Calculations with UPET at the PET-OMat-S level supply the surface energy and mean nearest-neighbour distance of the 10 films with (10-10) faces that contain carbon assembled in the table.

| crystal | crystal structure | film | surface energy (J/m²) | mean nearest-neighbour distance (Å) |
|---|---|---|---|---|
| GeSn2C(10-10) | P6_3mc | 16.9 Å | 0.34 | 2.3396 |
| TiTaAlC(10-10) | P-3m1 | 10.7 Å | 2.67 | 2.2828 |
| Ta2AlC(10-10) | P6_3/mmc | 5.3 Å | 2.63 | 2.2755 |
| ZrTa2C3(10-10) | P-3m1 | 11.0 Å | 3.34 | 2.1353 |
| Zr2TaC3(10-10) | P-3m1 | 5.6 Å | 3.01 | 2.1172 |
| Hf2TiC3(10-10) | P-3m1 | 5.5 Å | 3.37 | 2.0852 |
| Ta2NbC3(10-10) | P-3m1 | 5.5 Å | 3.06 | 2.0579 |
| Ti2CN(10-10) | R-3m | 3.5 Å | 2.64 | 2.0048 |
| TiCrC2(10-10) | R-3m | 3.4 Å | 2.47 | 1.9682 |
| SiGe5C6(10-10) | P31m | 4.8 Å | 1.13 | 1.7023 |

Of the crystals in the table, Hf2TiC3(10-10) has the highest surface energy, at 3.37 J/m², while GeSn2C(10-10) has the lowest, at 0.34 J/m². Across the table, the mean nearest-neighbour distance and the surface energy appear largely unrelated.